**Data set: tin-doped crystals and their change in volume per atom, maximum gap near the Fermi level and distance to the site's neighbours**

The change in volume per atom, maximum gap near the Fermi level and distance to the site's neighbours of 13 tin-doped crystals are given below. These values come from calculations with PBEsol in VASP 6.6.1.

```
crystal	crystal structure	defect	change in volume (%)	max. gap near the Fermi level (eV)	mean distance to neighbours (Å)
ZrC	P6_3mc	Sn-doped, cell of 36 atoms	0.21	0.61	2.21
GaIn2P3	P3m1	Sn-doped, cell of 24 atoms	0.85	0.51	2.54
Al3Ga2P5	Imm2	Sn-doped, cell of 30 atoms	1.24	1.40	2.52
Si7Ge	P3m1	Sn-doped, cell of 32 atoms	1.54	0.20	2.51
Al4As3P	Amm2	Sn-doped, cell of 32 atoms	1.69	0.59	2.61
HfTi3O8	P2	Sn-doped, cell of 24 atoms	1.76	2.77	2.07
CaMg2As2	P-3m1	Sn-doped, cell of 30 atoms	1.86	0.87	2.93
BP	wurtzite	Sn-doped, cell of 36 atoms	2.33	0.54	2.18
AlN	rock salt	Sn-doped, cell of 54 atoms	3.11	3.55	2.18
TaPO5	C2/c	Sn-doped, cell of 28 atoms	3.78	3.52	1.93
MgAlInO4	R3m	Sn-doped, cell of 28 atoms	4.83	1.85	2.07
ZnAl2O4	spinel	Sn-doped, cell of 28 atoms	5.31	2.80	2.15
BPO4	I-4	Sn-doped, cell of 48 atoms	5.77	3.26	2.08
```

Compare any two crystals in the table. In most cases, the one with the larger maximum gap near the Fermi level also has the larger change in volume per atom. An example against the trend is Sn-doped Al3Ga2P5 compared with Sn-doped BP. With 1.40 eV against 0.54 eV, Sn-doped Al3Ga2P5 has the larger maximum gap near the Fermi level. Its change in volume per atom, however, is smaller: 1.24 % against 2.33 %.